# Maximum atomic spin moments for a set of crystals that contain oxygen

The table below gives the calculated maximum atomic spin moments of 7 crystals that contain oxygen, obtained with r2SCAN in VASP. The geometries used here come from an earlier relaxation with PBE+U. The mean atomic mass is not a calculated result but follows from the formula.

| crystal | mean atomic mass (u) | max. spin moment of an atom (μB) |
|---|---|---|
| Cr2Al2Sb2O9 (Pbam) | 36.4 | 2.82 |
| V2Zn3O8 (Cmce) | 32.8 | 0.00 |
| K2MnB4O9 (C2) | 20.0 | 2.88 |
| NiBiO3 (P-1) | 63.1 | 1.60 |
| Ca2Fe3O5 (C2/m) | 32.8 | 3.54 |
| Na4Mn3Ag2O6 (C2/c) | 37.9 | 4.37 |
| Ca2YMn3O7 (Pmmm) | 34.3 | 4.05 |

Knowing the mean atomic mass of a crystal here says little about its maximum atomic spin moment. Of the crystals listed, 3 contain manganese. Their mean maximum atomic spin moment is 3.77 μB, compared with 1.99 μB for the rest.